Here we summarize LDA calculations in GPAW of the band gap and formation energy for 7 crystals that contain lithium. Band gaps from LDA are usually on the small side compared with measured values.

| crystal | structure | band gap (eV) | formation energy (eV/atom) |
|---|---|---|---|
| LiNi2Sn | Heusler | 0.0 | -0.3158 |
| LiCu2Si | Heusler | 0.0 | -0.2623 |
| LiAl2Ir | Heusler | 0.0 | -0.7335 |
| LiGa2Ir | Heusler | 0.0 | -0.5199 |
| LiIn2Ir | Heusler | 0.0 | -0.3638 |
| LiGaO2 | R-3m | 4.1 | -2.2793 |
| LiF | wurtzite | 7.5 | -3.0744 |

The formation energy and the band gap tend to move in opposite directions, so a higher formation energy usually comes with a smaller band gap. The 3 crystals that contain iridium have a mean formation energy of -0.5391 eV/atom, and the others one of -1.4829 eV/atom.